**Elastic constant C11, elastic constant C44, elastic constant C12 and mean nearest-neighbour distance computed for crystals with the zinc-blende structure**

Listed below are 7 crystals with the zinc-blende structure together with their elastic constant C11, elastic constant C44, elastic constant C12 and mean nearest-neighbour distance. All values were obtained from revPBE calculations performed in SIESTA.

| crystal | C11 (GPa) | C44 (GPa) | C12 (GPa) | mean nearest-neighbour distance (Å) |
|---|---|---|---|---|
| HgO | 88.93 | 7.5 | 86.35 | 2.300 |
| ZnSe | 60.03 | 26.4 | 36.08 | 2.532 |
| InAs | 69.16 | 32.1 | 36.19 | 2.715 |
| GaAs | 95.46 | 49.2 | 38.89 | 2.531 |
| ZnO | 155.07 | 63.9 | 111.93 | 2.012 |
| SiGe | 132.41 | 70.4 | 45.84 | 2.458 |
| SiC | 385.16 | 241.2 | 124.96 | 1.908 |

Crystals with a higher elastic constant C12 tend to have a smaller mean nearest-neighbour distance, although the relation is not strict. One case that departs from this is InAs, whose elastic constant C12 of 36.19 GPa exceeds the 36.08 GPa of ZnSe, while its mean nearest-neighbour distance of 2.715 Å is larger than the 2.532 Å of ZnSe. Within the table, the mean nearest-neighbour distance is largest for InAs, at 2.715 Å, and smallest for SiC, at 1.908 Å.